Values of ionisation energy and surface energy for films that contain oxygen

For each of 15 films that contain oxygen, the table gives the ionisation energy and surface energy as calculated with PBE in GPAW.

```
crystal           crystal structure    film  ionisation energy (eV)  surface energy (J/m²)
HfSnO4(010)                    Pnc2   7.3 Å                     7.6                  1.740
AlGaAg2O4(11-20)              P-3m1   7.4 Å                     5.4                  1.149
Au2O3(010)                     Fdd2   6.5 Å                     6.6                  1.068
ZrO2(100)                  P4_2/mnm  12.3 Å                     7.5                  1.049
Lu2Si2O7(110)                  C2/m  16.0 Å                     6.5                  0.927
AlAuO2(10-10)              P6_3/mmc   5.1 Å                     4.8                  0.754
TiSiO4(100)                  Pmn2_1   5.7 Å                     7.4                  0.663
HfTiO4(100)                    Pmma   3.9 Å                     7.1                  0.662
MgNb2O6(100)                P-42_1m   4.8 Å                     8.2                  0.648
ZnSnO3(100)                    C2/m  19.0 Å                     6.1                  0.613
TaNbO5(010)                  P2_1/m   3.9 Å                     6.8                  0.522
InCu3O2(100)                     P2   4.6 Å                     4.4                  0.380
SrMoO4(001)                  I4_1/a  12.2 Å                     7.2                  0.379
NaAgO(110)             half-Heusler   8.1 Å                     3.5                  0.128
AgIO4(110)                    I-42m  11.1 Å                     6.8                  0.069
```

- Within this set, the ionisation energy gives no useful indication of the surface energy.
- HfSnO4(010) has the highest surface energy in the table, 1.740 J/m². The lowest is that of AgIO4(110), 0.069 J/m².
- The ionisation energy of HfSnO4(010), 7.6 eV, is close to that of ZrO2(100), 7.5 eV. Their surface energy differs markedly, 1.740 J/m² against 1.049 J/m².